## Density of states near the Fermi level and maximum shift of a host atom of oxygen interstitials

The table below gives the density of states near the Fermi level and maximum shift of a host atom of 11 oxygen interstitials, calculated with PBEsol in the unnamed code.

```
crystal   crystal structure                                                                    defect  DOS within 0.4 eV of the Fermi level (states/eV per atom)  max. shift of a host atom (Å)
CrWSi4                 C2/m                                          O interstitial, cell of 37 atoms                                                       0.23                          0.327
GeSn               wurtzite                                          O interstitial, cell of 37 atoms                                                       0.08                          0.481
Ti2MoSi6               C222                                          O interstitial, cell of 37 atoms                                                       0.32                          0.349
Hf6O                  P-31c                                          O interstitial, cell of 43 atoms                                                       0.58                          0.018
Si2Ge3Sn               P3m1                                          O interstitial, cell of 25 atoms                                                       0.08                          0.442
Co3S4                 Fd-3m                                          O interstitial, cell of 29 atoms                                                       0.57                          0.170
Rh                 P6_3/mmc                                          O interstitial, cell of 37 atoms                                                       1.38                          0.305
FeNiB2                I-4m2                                          O interstitial, cell of 33 atoms                                                       0.54                          0.314
ZrHfH4                 Imma                                          O interstitial, cell of 25 atoms                                                       0.25                          2.261
In5Sn                   R32  O interstitial, +2% biaxial strain in the (0001) plane, cell of 25 atoms                                                       0.48                          0.234
MnO2               P4_2/mnm                                          O interstitial, cell of 25 atoms                                                       0.33                          0.349
```

The largest maximum shift of a host atom in the table belongs to the O interstitial in ZrHfH4 (2.261 Å). The smallest maximum shift of a host atom belongs to the O interstitial in Hf6O (0.018 Å). On balance, a larger maximum shift of a host atom goes with a lower density of states near the Fermi level in this set. The O interstitial in Rh and the O interstitial in Co3S4 illustrate an exception: the maximum shift of a host atom of the O interstitial in Rh (0.305 Å) is larger than that of the O interstitial in Co3S4 (0.170 Å), but the density of states near the Fermi level of the O interstitial in Rh (1.38 states/eV per atom) is higher than that of the O interstitial in Co3S4 (0.57 states/eV per atom).